In this example, FLEUR MaX-R8.1 and PBEsol were used to calculate the densities of states near the Fermi level for 11 crystals that contain tellurium, and the results are collected in the table below. For the geometry, the structures were taken as relaxed earlier with LDA. Unlike the other columns, the mean atomic mass comes from the formula alone, not from the calculations.

```
crystal    structure  DOS within 0.2 eV of the Fermi level (states/eV per atom)  mean atomic mass (u)
Zr6MnTe2       P-62m                                                        0.9                    95
Mo3Te          Fm-3m                                                        1.3                   104
Ru2AsTe         Pmm2                                                        0.5                   101
Ga3Te          Fm-3m                                                        0.5                    84
Sb4Te3S3        Immm                                                        0.6                    97
Zr5Te2Se2       C2/m                                                        0.6                    97
Sc2Te2Se       I-4m2                                                        0.2                    85
Zr6FeTe2       P-62m                                                        0.8                    95
Zr6NiTe2       P-62m                                                        0.6                    96
MnZnTe2         Pnnm                                                        0.7                    94
Pd3Te          Fm-3m                                                        0.4                   112
```

In this set of crystals, the mean atomic mass does not tell us much about the density of states near the Fermi level. The two show no clear connection. Looking down the column, Mo3Te has the highest density of states near the Fermi level in the table (1.3 states/eV per atom), while Sc2Te2Se has the lowest (0.2 states/eV per atom).